Using the unnamed code at the HSE12s level, we computed the densities of states near the Fermi level of 8 crystals of two elements. The table collects these results. Before the calculations, all structures were relaxed with a different method, PBEsol. The mean atomic mass in the table is not a result of the calculations. It follows from the formula alone.

```
crystal	structure	DOS within 0.2 eV of the Fermi level (states/eV per atom)	mean atomic mass (u)
Cu3Au	Pmm2	0.21	96.90
Ag3Au	Pmm2	0.21	130.15
AuPd3	Pmm2	0.89	129.06
Ta8Cr	I4/mmm	1.03	166.62
In3Au	Pmm2	0.39	135.36
Nb8Cr	I4/mmm	1.14	88.36
Mn3Ga	P6_3/mmc	0.49	58.63
Mn3Sn	P6_3/mmc	0.45	70.88
```

We looked for a link between the density of states near the Fermi level and the mean atomic mass in this table and found none that is clear. Averaged over the 4 crystals that contain gold, the density of states near the Fermi level is 0.42 states/eV per atom. For the remaining crystals the average is 0.78 states/eV per atom.